The gap between filled and empty levels and maximum atomic spin moment given here for 12 point defects in crystals that contain oxygen come from PBE+D3 calculations in CP2K. Geometries come from a prior relaxation with r2SCAN.

| crystal | crystal structure | defect | gap between filled and empty levels (eV) | max. spin moment of an atom (μB) |
|---|---|---|---|---|
| ZnCdSiGeO6 | R3 | Ga-doped, cell of 40 atoms | 0.000 | 0.098 |
| MgCdC2O6 | R-3 | Li-doped, cell of 40 atoms | 0.000 | 0.070 |
| KNO3 | R3m | Ba-doped, cell of 35 atoms | 0.000 | 0.118 |
| SiO2 | P3_221 | Al-doped, cell of 27 atoms | 0.000 | 0.224 |
| Al2O3 | R-3c | Al vacancy, cell of 39 atoms | 0.031 | 0.594 |
| SiGe2SnO8 | P2 | Ge vacancy (site 2 of 2), cell of 23 atoms | 0.089 | 0.740 |
| GeSn3O8 | Immm | P-doped, cell of 24 atoms | 0.127 | 0.870 |
| K2Al2Sb2O7 | P-3m1 | Pb-doped, cell of 26 atoms | 0.429 | 0.358 |
| Li3AsO4 | Pmn2_1 | Cl-doped, cell of 32 atoms | 0.623 | 0.436 |
| AlHO2 | Pa-3 | P-doped, cell of 32 atoms | 0.861 | 0.795 |
| BPO4 | I-4 | B vacancy, cell of 47 atoms | 0.861 | 0.621 |
| SiGe3O8 | C2 | Ge vacancy (site 2 of 2), cell of 23 atoms | 1.147 | 0.944 |

Crystals with a larger maximum atomic spin moment mostly have a larger gap between filled and empty levels. Against this, the Ge vacancy in SiGe2SnO8 has a larger maximum atomic spin moment than Cl-doped Li3AsO4 (0.740 μB against 0.436 μB) but a smaller gap between filled and empty levels (0.089 eV against 0.623 eV).